The density of states near the Fermi level and layer spacing of 7 sheets that contain selenium appear in the table that follows. They come from calculations with rev-vdW-DF2, carried out in Quantum ESPRESSO.

```
crystal                        form  DOS within 0.2 eV of the Fermi level (states/eV per atom)  layer spacing (Å)
HgGeSe2     turned 180°, Se over Hg                                                      0.171              7.864
HfSnTe2Se2                 2 layers                                                      0.218              6.567
HfTeSe                     3 layers                                                      0.222              6.504
NbBSe                      2 layers                                                      0.249              9.979
TiSe2                      3 layers                                                      0.271              6.066
SnPbTeSe2                  2 layers                                                      0.380             10.003
VSe2                       3 layers                                                      0.794              6.191
```

In this table there is no clear relation between the density of states near the Fermi level and the layer spacing. Of all the crystals listed, VSe2 has the highest density of states near the Fermi level (0.794 states/eV per atom) and HgGeSe2 the lowest (0.171 states/eV per atom).